Below are calculated density of states near the Fermi level and Fermi velocity for 6 crystals with the Heusler structure. The calculations used AM05 and ran in Elk 10.4.9. A separate method, PBEsol, was used earlier to relax the crystal structures. The mean atomic mass is not a calculated result. It follows directly from each formula.

| crystal | mean atomic mass (u) | DOS within 0.2 eV of the Fermi level (states/eV per atom) | mean Fermi velocity (×10⁵ m/s) |
|---|---|---|---|
| AlRu2W | 103 | 1.135 | 2.4 |
| AlNi2W | 82 | 0.651 | 3.9 |
| ScInPd2 | 93 | 0.497 | 6.4 |
| ScGaPd2 | 82 | 0.486 | 6.3 |
| ScAlPd2 | 71 | 0.477 | 6.3 |
| Li2LaIn | 67 | 0.278 | 3.7 |

AlRu2W has the highest density of states near the Fermi level in the table, at 1.135 states/eV per atom. Li2LaIn has the lowest, at 0.278 states/eV per atom. Sort the crystals by density of states near the Fermi level, and the mean atomic mass mostly climbs along with it.

The tendency does not hold for AlNi2W and ScInPd2. With 0.651 states/eV per atom against 0.497 states/eV per atom, AlNi2W has the higher density of states near the Fermi level, but with 82 u against 93 u, its mean atomic mass is lower. 3 crystals in the table contain aluminium. Their mean density of states near the Fermi level is 0.754 states/eV per atom. For the rest, it is 0.420 states/eV per atom.